## Crystals of three elements and their shear modulus, Poisson's ratio, elastic constant C44 and density

All entries are calculated values: the shear modulus, Poisson's ratio, elastic constant C44 and density of 12 crystals of three elements, computed with PBEsol using GPAW 26.7.0.

```
crystal          structure  shear modulus (GPa)  Poisson's ratio  C44 (GPa)  density (g/cm³)
CaMgTe2               P3m1                  4.7            0.426          3              3.5
TiSi3Ge4             P-43m                 19.8            0.377         21              3.9
Cd2TeS               P-4m2                 15.3            0.362         20              5.5
LiPbBr3   cubic perovskite                  6.6            0.362          2              3.8
CdSnO3                 R32                 49.1            0.357         49              7.2
TaNbC2                 P-6                 88.2            0.349        133             10.4
NiPtRu2              P-6m2                106.5            0.340         81             14.4
GaAgTe2              I-42d                 18.5            0.336         25              6.0
KTaSe3    cubic perovskite                 34.6            0.295         24              5.9
HfSiSe              P4/nmm                 86.7            0.222         99              9.0
Zr3VC4               Pm-3m                174.4            0.212        157              6.6
Sc3AlC               Pm-3m                 88.5            0.175         83              3.2
```

A higher elastic constant C44 is, for most entries, accompanied by a higher shear modulus. One exception concerns TaNbC2 and NiPtRu2. The elastic constant C44 is higher for TaNbC2 (133 GPa) than for NiPtRu2 (81 GPa), whereas the shear modulus is lower for TaNbC2 (88.2 GPa) than for NiPtRu2 (106.5 GPa). The mean elastic constant C44 is 124 GPa for the 3 crystals that contain carbon and 36 GPa for all other crystals in the table.